## Table: minimum direct gaps for crystals of three elements

I calculated the minimum direct gaps of 11 crystals of three elements with LDA in GPAW 26.7.0. The results are in the table. The crystal structures had been relaxed with PBEsol before these calculations. For completeness: the mean atomic mass is derived from the formula alone.

```
crystal           minimum direct gap (eV)  mean atomic mass (u)
Al2SbP (R3m)                         0.32                    52
MgHg2S3 (I-4m2)                      0.43                    87
HfSnS3 (Pnma)                        0.79                    79
MgSc2S4 (spinel)                     1.37                    35
CsPbBr3 (Amm2)                       1.54                   116
Zr3TiO8 (P-4m2)                      2.29                    37
KLiO2 (P6_3/mmc)                     2.73                    20
Mg2ZnO3 (I4/mmm)                     3.36                    27
Zr3HfO8 (P-4m2)                      4.05                    48
AlBO3 (R-3c)                         5.82                    17
K2MgF4 (I4/mmm)                      6.53                    25
```

The minimum direct gap ranges from 0.32 eV for Al2SbP to 6.53 eV for K2MgF4. On the whole, the mean atomic mass is lower where the minimum direct gap is larger. Compare CsPbBr3 with Al2SbP: minimum direct gap 1.54 eV against 0.32 eV, mean atomic mass 116 u against 52 u. The minimum direct gap of CsPbBr3 is larger, and still its mean atomic mass is higher.